The table below lists density and volume per atom for 8 crystals of four elements, all calculated with PBE in Quantum ESPRESSO.

| crystal | structure | density (g/cm³) | volume per atom (Å³) |
|---|---|---|---|
| VWCN | Pmm2 | 11.2 | 9.667 |
| Ta2V2WC5 | R-3m | 11.5 | 10.220 |
| TiNb2CN2 | P-3m1 | 7.2 | 10.576 |
| Sc2AlIn3N6 | Fmmm | 6.4 | 11.839 |
| ZrHfCN | P-6m2 | 9.9 | 12.412 |
| Ba2ZrHfO6 | Fm-3m | 7.1 | 15.032 |
| SrCaBrCl3 | R3m | 3.0 | 28.791 |
| Zn2Hg2Te3Se | Pmm2 | 6.6 | 31.482 |

The largest volume per atom in the table belongs to Zn2Hg2Te3Se, at 31.482 Å³, and the smallest to VWCN, at 9.667 Å³. In most cases a larger volume per atom goes along with a lower density. Compare Ba2ZrHfO6 with Sc2AlIn3N6: Ba2ZrHfO6 has the larger volume per atom, 15.032 Å³ against 11.839 Å³, and still its density is higher, 7.1 g/cm³ against 6.4 g/cm³. Sc2AlIn3N6 packs its atoms more tightly, but Ba2ZrHfO6 is still denser. Its atoms average 64.0 u, while those of Sc2AlIn3N6 average 45.4 u. If we split the table, the 4 crystals that contain carbon come to 10.719 Å³ on average for volume per atom, and the remaining ones to 21.786 Å³.